Change in volume per atom, density of states near the Fermi level and distance to the site's neighbours for a set of point defects in crystals that contain nitrogen

For 6 point defects in crystals that contain nitrogen, the change in volume per atom, density of states near the Fermi level and distance to the site's neighbours were calculated with r2SCAN, using the unnamed code, and are collected in the table that follows.

| crystal | crystal structure | defect | change in volume (%) | DOS within 0.4 eV of the Fermi level (states/eV per atom) | mean distance to neighbours (Å) |
|---|---|---|---|---|---|
| NbN | WC type | 5.56% Mo | -0.5 | 0.1 | 2.209 |
| ZrHfN2 | P-6m2 | Mo-doped, cell of 36 atoms | -1.0 | 0.3 | 2.246 |
| Ta2CN | Cmc2_1 | O-doped, cell of 32 atoms | 0.1 | 0.5 | 2.279 |
| MoN | P6_3/mmc | Ga-doped, cell of 32 atoms | 0.5 | 0.4 | 2.295 |
| ZrN | rock salt | 12.5% Ru | 0.9 | 0.3 | 2.394 |
| Hf2TiN3 | P2_1/m | S-doped, cell of 24 atoms | 4.2 | 0.4 | 2.437 |

A general tendency may be observed here: the larger the distance to the site's neighbours, the larger, as a rule, the change in volume per atom. The tendency does not hold in every case. Compare Mo-doped ZrHfN2 and NbN with 5.56% Mo: the former has the larger distance to the site's neighbours (2.246 Å against 2.209 Å), but its change in volume per atom is smaller (-1.0 % against -0.5 %). The largest change in volume per atom in the table belongs to S-doped Hf2TiN3 (4.2 %), the smallest to Mo-doped ZrHfN2 (-1.0 %).